# Films with (11-20) faces that contain gold and their calculated mean nearest-neighbour distance and surface energy

Listed below are the calculated mean nearest-neighbour distance and surface energy of 8 films with (11-20) faces that contain gold. All values come from MACE-MPA-0 calculations carried out in MACE 0.3.16.

```
crystal	crystal structure	film	mean nearest-neighbour distance (Å)	surface energy (J/m²)
AlAuO2(11-20)	R-3m	7.2 Å	1.92	1.165
AlAgAu(11-20)	R3m	5.9 Å	2.57	0.815
NiAuSn2(11-20)	P-3m1	12.5 Å	2.63	0.777
AuSbTe2(11-20)	R3m	4.1 Å	2.70	0.256
Zr2AuIrSn2(11-20)	R3m	4.5 Å	2.71	1.307
Sr2Au2AsP(11-20)	P-6m2	8.8 Å	2.72	0.759
InAu2SnSb2(11-20)	R3m	4.8 Å	2.81	0.336
AgAu(11-20)	WC type	7.3 Å	2.83	0.828
```

The surface energy ranges from 0.256 J/m² for AuSbTe2(11-20) to 1.307 J/m² for Zr2AuIrSn2(11-20). Knowing the surface energy of a crystal in this table gives no clear indication of its mean nearest-neighbour distance.